**Minimum direct gap and electron affinity for a set of films with (010) faces**

The table lists the minimum direct gap and electron affinity of 7 films with (010) faces. All values were calculated with PBEsol in SIESTA 5.4.2. The crystal structures were relaxed beforehand with LDA.

\begin{tabular}{lrrrr}
\hline
crystal & crystal structure & film & minimum direct gap (eV) & electron affinity (eV) \\
\hline
Si2GeN4(010) & P2\_1/m & 5.9 Å & 1.6 & 4.5 \\
Sc2GeTe3Se(010) & Imm2 & 8.6 Å & 0.7 & 4.1 \\
AlGa4As5(010) & Cm & 4.0 Å & 1.8 & 3.6 \\
YTaO4(010) & P2/c & 16.1 Å & 4.3 & 3.3 \\
Pb2SeS(010) & C2/m & 4.2 Å & 1.7 & 3.1 \\
MgZn2S3(010) & Cc & 11.5 Å & 3.0 & 3.0 \\
LaYSc2O6(010) & Cm & 6.8 Å & 3.1 & 1.2 \\
\hline
\end{tabular}

Si2GeN4(010) has the largest electron affinity in the table, 4.5 eV. The smallest electron affinity belongs to LaYSc2O6(010), at 1.2 eV. Crystals with a larger minimum direct gap tend to have a smaller electron affinity. Not every crystal fits. YTaO4(010) has the larger minimum direct gap (4.3 eV, against 3.0 eV for MgZn2S3(010)) but the larger electron affinity (3.3 eV, against 3.0 eV).